## Data set: bulk modulus, density and formation energy of crystals of space group Cm

The data set covers 11 crystals of space group Cm. Their bulk modulus, density and formation energy are computed values, from MACE-MPA-0 calculations run in MACE 0.3.16.

| crystal | bulk modulus (GPa) | density (g/cm³) | formation energy (eV/atom) |
|---|---|---|---|
| GaIn5As3N3 | 74.5 | 5.989 | 0.00 |
| Zr2TiTaSi8 | 153.0 | 5.634 | -0.55 |
| La3ScO6 | 108.0 | 5.499 | -3.58 |
| GaIn3Sb4 | 42.0 | 5.431 | -0.13 |
| MgZn4CdO6 | 115.5 | 5.242 | -1.69 |
| CaZnCd2O4 | 87.8 | 5.135 | -1.69 |
| AlGa7Sb3As5 | 53.8 | 5.037 | -0.27 |
| V5P4Br4 | 27.4 | 4.481 | -0.48 |
| ScAl4Ga3N8 | 166.3 | 4.276 | -1.11 |
| MgCuO2 | 120.7 | 4.143 | -1.63 |
| Rb6AlGaO6 | 32.5 | 4.040 | -1.84 |

The highest bulk modulus in the table belongs to ScAl4Ga3N8 (166.3 GPa), and the lowest to V5P4Br4 (27.4 GPa). Sorting by bulk modulus does not bring the values of formation energy into any recognisable order.